### Crystals of space group I4/mmm that contain gallium: density, basal-plane product of resistivity and mean free path and lattice parameter a

Calculations with PBE in GPAW 26.7.0 gave the density, basal-plane product of resistivity and mean free path and lattice parameter a of the 6 crystals of space group I4/mmm that contain gallium listed here. Unlike the other columns, the mean atomic mass was derived from the formula rather than calculated.

```
crystal  density (g/cm³)  mean atomic mass (u)  basal-plane product of resistivity and mean free path (×10⁻¹⁶ Ω m²)  a (Å)
SrGa4              5.526                  73.3                                                                 19.0  4.497
CaGa4              5.052                  63.8                                                                 17.2  4.400
NaGa4              4.790                  60.4                                                                 13.8  4.283
ZrGa3              7.088                  75.1                                                                 15.0  3.919
TaGa3             10.026                  97.5                                                                 37.4  3.840
TiGa3              6.668                  64.3                                                                 14.2  3.808
```

No crystal in the table exceeded TaGa3 in basal-plane product of resistivity and mean free path, which came to 37.4 ×10⁻¹⁶ Ω m², and none fell below NaGa4, at 13.8 ×10⁻¹⁶ Ω m². The crystals with the higher mean atomic mass generally also had the larger basal-plane product of resistivity and mean free path. Not every crystal followed this tendency. ZrGa3, with a mean atomic mass of 75.1 u, had a higher mean atomic mass than SrGa4 (73.3 u), yet its basal-plane product of resistivity and mean free path of 15.0 ×10⁻¹⁶ Ω m² was smaller than the 19.0 ×10⁻¹⁶ Ω m² of SrGa4.